We calculated the minimum direct gaps of 13 crystals that contain oxygen with HSE03, using VASP, and collect the results here. The crystal structures were relaxed beforehand with r2SCAN. The mean atomic mass is included for reference and follows from the formula, not from any calculation.

| crystal | mean atomic mass (u) | minimum direct gap (eV) |
|---|---|---|
| Mg2TiSiO6 (Cm) | 22 | 5.2 |
| SrTi2SnO6 (P4/mmm) | 40 | 2.5 |
| ZnO (rock salt) | 41 | 3.6 |
| ZrO2 (P4_2/nmc) | 41 | 5.5 |
| FeSbO2F2 (C2/c) | 41 | 2.1 |
| La2ScAlO6 (P4/mmm) | 45 | 4.1 |
| HfTiO4 (P4/mmm) | 48 | 2.6 |
| LaNbO4 (P-4m2) | 49 | 3.1 |
| GaInCdO4 (Imma) | 52 | 2.5 |
| YScTa2O8 (P2) | 52 | 5.5 |
| BaSrZrHfO6 (P4/mmm) | 59 | 4.9 |
| BaCaHf2O6 (Amm2) | 63 | 5.4 |
| BiSbO4 (Cmmm) | 66 | 2.9 |

We see no clear trend linking the mean atomic mass to the minimum direct gap in this set.